Runs with PET-OMat-S in UPET give the mean nearest-neighbour distance, density, minimum optical phonon frequency and maximum zone-centre phonon frequency without LO shift of 8 crystals of space group P4/mmm that contain oxygen shown below.

```
crystal    mean nearest-neighbour distance (Å)  density (g/cm³)  min. optical phonon at Γ (cm⁻¹)  max. phonon at Γ, no LO shift (cm⁻¹)
Ca2ScNbO6                                 2.13            3.916                             -172                                778.10
Ca2TiMoO6                                 2.10            4.297                             -108                                700.67
CrWO6                                     1.90            4.994                             -277                                692.15
GaPb2BiO6                                 2.17            9.281                             -118                                682.98
FePb2BiO6                                 2.18            9.017                             -115                                669.73
TiRuPb2O6                                 2.14            8.728                             -102                                635.43
Ba2CdHgO4                                 2.27            6.218                              -63                                584.19
CsYCr2O6                                  2.09            5.808                             -131                                556.17
```

The minimum optical phonon frequency ranges from -277 cm⁻¹ for CrWO6 to -63 cm⁻¹ for Ba2CdHgO4. Crystals with a larger mean nearest-neighbour distance tend to have a higher minimum optical phonon frequency as well. Exceptions exist, among them GaPb2BiO6 and Ca2TiMoO6. The mean nearest-neighbour distance of GaPb2BiO6 is larger (2.17 Å versus 2.10 Å), while its minimum optical phonon frequency is lower (-118 cm⁻¹ versus -108 cm⁻¹).

The table lists imaginary frequencies as negative numbers. Where one appears, the structure is not stable in this form.